### Table of effective electron mass and minimum direct gap: crystals of space group Pmm2

This table collects 19 crystals of space group Pmm2. Their effective electron mass and minimum direct gap were calculated with Quantum ESPRESSO at the PBE level. Unlike the other columns, the mean atomic mass is worked out from the formula alone.

| crystal | mean atomic mass (u) | electron mass (mₑ) | minimum direct gap (eV) |
|---|---|---|---|
| Zn2Cd2TeSe3 | 90.01 | 0.059 | 0.4 |
| Pb2SeS | 131.36 | 0.128 | 0.5 |
| Zn3HgSe2S2 | 77.35 | 0.079 | 0.6 |
| MgZn2HgSe4 | 83.94 | 0.080 | 0.6 |
| TaNb3N4 | 64.46 | 0.484 | 0.6 |
| NaAgGeO3 | 41.91 | 0.325 | 0.7 |
| Mg2Cd2Te2SeS | 79.96 | 0.140 | 1.1 |
| MgZn3Te4 | 91.36 | 0.102 | 1.3 |
| Mg3HgSe2S2 | 61.95 | 0.195 | 1.3 |
| CaMgAsI | 66.55 | 0.210 | 1.4 |
| CsYSO | 67.47 | 0.451 | 1.5 |
| KSn2BiO6 | 58.15 | 0.304 | 1.8 |
| LaNbPb2O6 | 74.22 | 0.416 | 2.1 |
| ScTaSn2O6 | 55.93 | 0.366 | 2.2 |
| Ba2SrTi3O9 | 43.32 | 0.650 | 2.4 |
| BaSrHfTiO6 | 54.73 | 0.698 | 2.6 |
| KHf2BiO6 | 70.11 | 1.301 | 3.3 |
| Ba2SrZr3O9 | 52.00 | 0.532 | 3.5 |
| BaSrHf2O6 | 67.79 | 0.492 | 4.0 |

- Of all entries, Zn2Cd2TeSe3 has the smallest effective electron mass and KHf2BiO6 the largest, at 0.059 mₑ and 1.301 mₑ respectively.
- On the whole, minimum direct gap and effective electron mass rise together here: a larger minimum direct gap usually comes with a larger effective electron mass.
- An example that goes the other way: the minimum direct gap of CaMgAsI (1.4 eV) is larger than that of TaNb3N4 (0.6 eV), and still CaMgAsI has a smaller effective electron mass, 0.210 mₑ compared with 0.484 mₑ.
- The same happens with BaSrHf2O6 and BaSrHfTiO6. Although BaSrHf2O6 has a larger minimum direct gap than BaSrHfTiO6 (4.0 eV versus 2.6 eV), its effective electron mass of 0.492 mₑ is smaller than that of BaSrHfTiO6, which is 0.698 mₑ.
- Averaged over the 3 crystals that contain hafnium, the effective electron mass is 0.830 mₑ. For the remaining crystals it is 0.283 mₑ.